# Calculated band gap, mean nearest-neighbour distance and density across crystals that contain lead

For 13 crystals that contain lead, the table gives the band gap, mean nearest-neighbour distance and density that VASP yields at the r2SCAN level. The column for mean atomic mass follows directly from each formula and involves no calculation of the crystal.

| crystal | structure | band gap (eV) | mean nearest-neighbour distance (Å) | mean atomic mass (u) | density (g/cm³) |
|---|---|---|---|---|---|
| KPbCl3 | cubic perovskite | 2.46 | 3.0570 | 70.53 | 3.25 |
| Rb2PbPBr | Cmmm | 0.00 | 3.0436 | 97.80 | 4.16 |
| ZrTi2Pb3O9 | Pm | 2.44 | 2.0255 | 63.50 | 7.84 |
| Cs3Cd2PbF9 | P-3m1 | 3.85 | 2.4462 | 66.78 | 5.71 |
| CsPbHCO3 | P-6m2 | 1.48 | 1.8723 | 57.30 | 5.30 |
| SiGe2Pb | P-4m2 | 0.00 | 2.5144 | 95.14 | 6.07 |
| In3Ag3PbSb | Pm | 0.00 | 2.8310 | 124.63 | 8.42 |
| Si2GeSnPbC3 | Pm | 0.00 | 2.0332 | 61.34 | 6.37 |
| Mg3Pb2As2O2 | I4/mmm | 0.43 | 2.4548 | 74.35 | 6.68 |
| CaPbS2 | P4/mmm | 0.98 | 2.9254 | 77.85 | 5.16 |
| Zn3Pb3Se4S2 | P4mm | 0.00 | 2.5296 | 99.81 | 6.78 |
| Pb4CI4 | I4/mmm | 0.00 | 3.0082 | 149.82 | 7.77 |
| Zn2GePbAs4 | C2 | 0.00 | 2.4859 | 88.78 | 6.00 |

The mean nearest-neighbour distance ranges from 1.8723 Å for CsPbHCO3 to 3.0570 Å for KPbCl3. Where the mean atomic mass is higher, the mean nearest-neighbour distance is usually larger too. Zn3Pb3Se4S2 and KPbCl3 run against this tendency: Zn3Pb3Se4S2 has the higher mean atomic mass of the two (99.81 u against 70.53 u), yet its mean nearest-neighbour distance, 2.5296 Å, is smaller than that of KPbCl3, 3.0570 Å.